The ionisation energy, electron affinity and band gap were calculated for 8 films with (11-20) faces. The method is HSEsol. The program is the unnamed code. Before these calculations, the structures were relaxed with PBEsol.

| crystal | crystal structure | film | ionisation energy (eV) | electron affinity (eV) | band gap (eV) |
|---|---|---|---|---|---|
| Al2TeC(11-20) | R3m | 9.1 Å | 4.86 | 3.78 | 1.079 |
| CuScO2(11-20) | P6_3/mmc | 6.4 Å | 5.02 | 1.53 | 3.483 |
| Pb5TeSeS3(11-20) | R3m | 4.3 Å | 5.15 | 3.06 | 2.084 |
| InAgO2(11-20) | R-3m | 4.9 Å | 5.81 | 4.02 | 1.786 |
| GaAlP2(11-20) | R3m | 7.7 Å | 6.07 | 4.16 | 1.914 |
| GaAlN2(11-20) | R3m | 9.4 Å | 6.49 | 3.22 | 3.275 |
| Mg2Zn2CdS5(11-20) | R3m | 7.9 Å | 6.81 | 3.29 | 3.523 |
| Mg2Zn3S5(11-20) | R3m | 7.7 Å | 6.93 | 3.03 | 3.901 |

The electron affinity and the band gap tend to move in opposite directions. A larger electron affinity mostly goes with a smaller band gap. One exception is GaAlP2(11-20). It has a larger electron affinity than Al2TeC(11-20) (4.16 eV against 3.78 eV), but a larger band gap (1.914 eV against 1.079 eV). For Pb5TeSeS3(11-20), the electron affinity is 3.06 eV and the band gap is 2.084 eV. For Mg2Zn3S5(11-20), they are 3.03 eV and 3.901 eV. So the electron affinity matches closely, but the band gap clearly differs. The electron affinity is largest for GaAlP2(11-20) (4.16 eV) and smallest for CuScO2(11-20) (1.53 eV).